Below you will find 21 crystals that contain tellurium with their minimum direct gap and density, all of them computed with r2SCAN+rVV10 in VASP 6.6.1.

```
crystal,structure,minimum direct gap (eV),density (g/cm³)
SnSb2Te2Se2,R3m,0.185,6.140
Ge2P2Te5,P-3m1,0.284,5.947
GeSb4Te6S,P-3m1,0.344,6.147
BiSbTe3,R3m,0.461,6.970
BiSb3Te2Se4,Cm,0.486,6.438
Sb2TeSe2,R3m,0.524,6.057
Sb2TeSeS,R3m,0.546,5.734
Sb2TeSe2,R-3m,0.554,6.074
GeSnTe2,Pmn2_1,0.605,6.120
Ge4Te3Se,Pmc2_1,0.614,5.937
Bi2Te3,R-3m,0.678,7.574
ScBiTe2S,R3m,0.942,6.263
GeSb2Te2S2,R3m,0.974,5.591
SrMgTe2,P4/mmm,0.994,4.711
WMoTe2S2,P3m1,1.362,7.756
W2TeS3,Pmc2_1,1.459,8.146
Te2C,Pa-3,1.495,4.167
CdPbTeSe,P3m1,1.711,5.870
Al4TeSe2S,P3m1,1.815,3.447
YbTe,rock salt,2.771,8.088
SrTe,rock salt,2.827,4.799
```

Knowing the minimum direct gap of one of these crystals doesn't tell you much about its density. The smallest minimum direct gap belongs to SnSb2Te2Se2, at 0.185 eV. The largest belongs to SrTe, at 2.827 eV.